Here we summarize PBEsol calculations in GPAW 26.7.0 of the surface energy and work function for 10 films with (010) faces that contain bismuth.

```
crystal           crystal structure    film  surface energy (J/m²)  work function (eV)
CaBi2(010)                     Cmcm   8.4 Å                  0.653               3.345
Lu3NiPt2Bi3(010)               Imm2  20.6 Å                  1.221               3.768
Zr2GaBi(010)                   Amm2   5.9 Å                  1.670               3.874
RhPbBi(010)                    Ima2  10.1 Å                  0.556               3.975
In2BiSb(010)                 P2_1/m   9.7 Å                  0.500               4.117
InCoAuBi(010)                Pmn2_1   7.1 Å                  0.993               4.266
Tl2BiSbSe4(010)                C2/m  10.5 Å                  0.464               4.372
BiSb3Te6(010)                    Cm   6.4 Å                  0.403               4.653
Bi2Sb2Te5Se(010)                 Cm   6.4 Å                  0.435               4.657
Al3InBi3As(010)                  Cm   6.6 Å                  0.455               4.705
```

- In this table, Al3InBi3As(010) has the largest work function, at 4.705 eV, and CaBi2(010) the smallest, at 3.345 eV.
- In general, crystals with a higher surface energy have a smaller work function, although the relation is only approximate.
- One exception is Zr2GaBi(010), with a surface energy of 1.670 J/m² and a work function of 3.874 eV, compared with CaBi2(010), with a surface energy of 0.653 J/m² and a work function of 3.345 eV. Its surface energy is higher, but its work function is larger.
- Comparing InCoAuBi(010) with RhPbBi(010) gives a further exception. The surface energy is higher for InCoAuBi(010) (0.993 J/m² against 0.556 J/m²), but the work function of InCoAuBi(010) is larger (4.266 eV against 3.975 eV).
- Averaged over the 4 crystals that contain antimony, the work function is 4.450 eV. For the rest of the table it is 3.989 eV.